**Ionisation energy, band gap and electron affinity of single layers**

The table lists the ionisation energy, band gap and electron affinity of 15 single layers, calculated with PBEsol in VASP. All crystal structures had previously been relaxed using PBE.

| crystal | ionisation energy (eV) | band gap (eV) | electron affinity (eV) |
|---|---|---|---|
| ZrMoS4 | 6.24 | 0.0 | 6.2 |
| TiBrN | 6.31 | 0.5 | 5.8 |
| GeSnBi4Te8 | 5.05 | 0.6 | 4.4 |
| BiSbTeSe2 | 5.70 | 0.8 | 4.9 |
| Ge2SeS | 4.73 | 1.2 | 3.5 |
| GaAgBr4 | 6.21 | 1.4 | 4.8 |
| Ga3TeSe2 | 5.62 | 1.5 | 4.1 |
| Ga3Se2S | 5.96 | 1.9 | 4.0 |
| As2SeS2 | 5.72 | 1.9 | 3.8 |
| Al2SeS | 6.01 | 2.0 | 4.1 |
| In2TlI3 | 4.97 | 2.2 | 2.8 |
| LiBiCl4 | 7.54 | 2.8 | 4.7 |
| SiSeS | 6.22 | 2.9 | 3.3 |
| ZnCd2Cl6 | 7.93 | 3.9 | 4.0 |
| Mg2ZnCl6 | 7.95 | 4.7 | 3.3 |

Mg2ZnCl6 has the largest band gap in the set, 4.7 eV, while ZrMoS4 has the smallest band gap, 0.0 eV. The electron affinity tends to fall as the band gap rises across the table. LiBiCl4 has a larger band gap than Ge2SeS, 2.8 eV against 1.2 eV. Its electron affinity is nevertheless larger, 4.7 eV against 3.5 eV. The mean band gap is 3.8 eV for the 3 crystals that contain chlorine and 1.4 eV for the others.